This table holds calculated longitudinal speed of sound, volume per atom and shear modulus for 13 crystals that contain magnesium. The method was MACE-MPA-0, and the program MACE.

| crystal | structure | longitudinal speed of sound (km/s) | volume per atom (Å³) | shear modulus (GPa) |
|---|---|---|---|---|
| Sr2MgNb2PbO9 | P-3m1 | 6.064 | 13.5 | 69 |
| CaMg5W2O12 | P-1 | 6.476 | 11.4 | 68 |
| MgZn2CdSi2O8 | C2/m | 7.047 | 10.6 | 65 |
| LiMgPt4 | P-6 | 3.874 | 15.2 | 51 |
| Mg3CdCu8 | P-4m2 | 4.626 | 14.6 | 39 |
| MgZn4SeS4 | R3m | 5.135 | 21.5 | 27 |
| LiMg3Au2 | P-3m1 | 3.565 | 18.0 | 27 |
| Mg2Ni | I4/mcm | 5.250 | 17.4 | 26 |
| Mg3Zn5Se8 | Pm | 4.323 | 25.1 | 21 |
| MgZnAlCuTe4 | I-4 | 3.789 | 30.3 | 18 |
| MgHgGe2As4 | I-4 | 3.764 | 26.1 | 17 |
| Mg3Si2GeAs6 | P31m | 4.150 | 25.7 | 13 |
| Mg2In2HgSn | Pm | 2.623 | 24.6 | 6 |

The data indicate that a lower longitudinal speed of sound is usually found alongside a larger volume per atom. Compared with LiMg3Au2, Mg3Si2GeAs6 has a larger volume per atom, 25.7 Å³ against 18.0 Å³. Its longitudinal speed of sound, however, is higher: 4.150 km/s against 3.565 km/s. The mean longitudinal speed of sound is 6.529 km/s among the 3 crystals that contain oxygen and 4.110 km/s among the remainder.